### Calculated change in volume per atom and distance to the site's neighbours for point defects in crystals that contain germanium

The table lists 11 point defects in crystals that contain germanium with their change in volume per atom and distance to the site's neighbours, calculated with PBE in Quantum ESPRESSO 7.5.

```
crystal    crystal structure                      defect  change in volume (%)  mean distance to neighbours (Å)
HfGeO4                  Cmmm  Al-doped, cell of 24 atoms                −0.032                           1.9749
HfTi2GeO8               P2/m   F-doped, cell of 24 atoms                 1.664                           2.1384
Si3Ge2                   R3m                     16.7% B                −7.846                           2.1852
Si6GeC                    R3  As-doped, cell of 32 atoms                 0.146                           2.3013
Ge                   diamond                     6.25% N                −5.985                           2.2125
GePb             zinc blende                    12.5% Bi                 0.924                           2.8501
Mg2Ge           antifluorite  In-doped, cell of 24 atoms                 1.224                           2.8357
Ru4Si3Ge                  R3  Ir-doped, cell of 32 atoms                 0.269                           2.7426
Si3GeO8                 Pmmm                    4.17% Cl                 6.291                           2.1522
Ti4GeC3                P-43m  As-doped, cell of 32 atoms                −0.017                           2.4357
Pd4Si3Ge                  R3  Sn-doped, cell of 32 atoms                 1.492                           2.9213
```

Knowing the distance to the site's neighbours of a crystal in this table says little about its change in volume per atom.